# Point defects in crystals that contain gold and their calculated maximum shift of a host atom and outward shift of the neighbours

The following table summarises the maximum shift of a host atom and outward shift of the neighbours of 12 point defects in crystals that contain gold, each calculated with PET-OMat-S as implemented in UPET.

```
crystal     crystal structure                                                                                defect  max. shift of a host atom (Å)  mean outward shift of neighbours (Å)
ScAuSn           half-Heusler                                                   Sn-on-Au antisite, cell of 24 atoms                           0.13                                  0.12
Li3Au                   Fm-3m                                                   Li-on-Au antisite, cell of 32 atoms                           0.10                                  0.10
MnAlAu2               Heusler                                                          Au vacancy, cell of 31 atoms                           0.08                                 −0.04
Ta5AuS                  F-43m                                                           S vacancy, cell of 27 atoms                           0.29                                 −0.17
SrAuSi3                  I4mm  Si vacancy (4-fold site), +0.75% biaxial strain in the (001) plane, cell of 24 atoms                           0.13                                  0.11
Ti6AgAu                 Fm-3m                                                   Ag-on-Ti antisite, cell of 32 atoms                           0.03                                  0.01
Cu3Au              Cu3Au type                                                          Au vacancy, cell of 31 atoms                           0.08                                 −0.08
CrAuO2                   R-3m                                                           O vacancy, cell of 27 atoms                           0.94                                 −0.25
Cd8Au5                  I-43m                                           Au vacancy (12-fold site), cell of 25 atoms                           0.70                                  0.00
Ni4CuAuSn2               R-3m               Au-on-Ni antisite (next to 1 Au, 3 Cu, 6 Ni and 4 Sn), cell of 32 atoms                           0.20                                  0.04
Au5Sn                     R32                                                   Au-on-Sn antisite, cell of 24 atoms                           0.04                                 −0.03
ScAuGe                 P6_3mc                                                   Au-on-Sc antisite, cell of 36 atoms                           0.14                                 −0.01
```

The maximum shift of a host atom is largest for the O vacancy in CrAuO2 (0.94 Å) and smallest for the Ag-on-Ti antisite in Ti6AgAu (0.03 Å). No clear trend links the maximum shift of a host atom to the outward shift of the neighbours in this table.